## Table of volume per atom and density, crystals that contain antimony

Calculated values of volume per atom and density follow for 11 crystals that contain antimony. Method: revTPSS. Program: VASP. Unlike the other columns, mean atomic mass is not a calculated value. It is set by the formula.

| crystal | structure | volume per atom (Å³) | density (g/cm³) | mean atomic mass (u) |
|---|---|---|---|---|
| Nb4Fe4SbAs3 | P-43m | 15.6 | 8.333 | 78 |
| Li2BiSbS4 | Pmma | 20.6 | 4.756 | 59 |
| MgAgSb | half-Heusler | 22.8 | 6.177 | 85 |
| InSb | Immm | 26.6 | 7.385 | 118 |
| VGe2Sb | R3m | 19.2 | 6.885 | 79 |
| Al3GaB2Sb6 | P31m | 25.2 | 4.964 | 75 |
| In4Sb3P | P-43m | 32.7 | 5.431 | 107 |
| Ga4SbAs5 | I-4 | 24.9 | 5.173 | 78 |
| BiSbTe3 | Cc | 33.1 | 7.169 | 143 |
| YPtSb | half-Heusler | 23.4 | 9.605 | 135 |
| NbCoSb | half-Heusler | 17.2 | 8.784 | 91 |

In most cases, a higher density goes with a higher mean atomic mass. Compare Nb4Fe4SbAs3 and In4Sb3P. Density: 8.333 g/cm³ and 5.431 g/cm³. Mean atomic mass: 78 u and 107 u. So Nb4Fe4SbAs3 has the higher density but the lower mean atomic mass. More room per atom explains the result. The volume per atom is 32.7 Å³ for In4Sb3P and 15.6 Å³ for Nb4Fe4SbAs3. With density equal to mean atomic mass over volume per atom, In4Sb3P ends up less dense than Nb4Fe4SbAs3 despite its heavier atoms. Whether each of these crystals can actually be made is not shown by these calculations. Some are known only on paper.